### Minimum direct gaps of crystals of three elements

For 9 crystals of three elements I calculated minimum direct gaps with HSEsol. The runs were done in VASP 6.6.1, and the results are in the table. The input structures are HSE06-relaxed. The mean atomic mass is not a calculated result. It follows directly from the formula.

| crystal | structure | mean atomic mass (u) | minimum direct gap (eV) |
|---|---|---|---|
| CaAl2O4 | P2_1/m | 22.58 | 6.771 |
| GaSiO3 | P-31m | 29.16 | 5.326 |
| NbAlO4 | P2_12_12 | 30.65 | 4.138 |
| V2Zn2O7 | C2/m | 31.33 | 4.114 |
| Zn6SeS5 | P-62m | 52.63 | 1.291 |
| Ca2HfSe4 | I4/mmm | 82.08 | 0.930 |
| Sr5TeSe4 | I4/m | 88.16 | 3.164 |
| AgInTe2 | I-42d | 119.47 | 0.870 |
| Pb3TeSe2 | P2/m | 151.19 | 0.532 |

Minimum direct gap ranges from 0.532 eV for Pb3TeSe2 to 6.771 eV for CaAl2O4. In most cases, the crystal with the higher mean atomic mass has the smaller minimum direct gap. Sr5TeSe4 goes against this: its mean atomic mass is higher than that of Zn6SeS5 (88.16 u against 52.63 u), yet its minimum direct gap is larger (3.164 eV against 1.291 eV). 4 of the crystals contain oxygen. Their mean minimum direct gap is 5.087 eV, compared with 1.357 eV for the rest.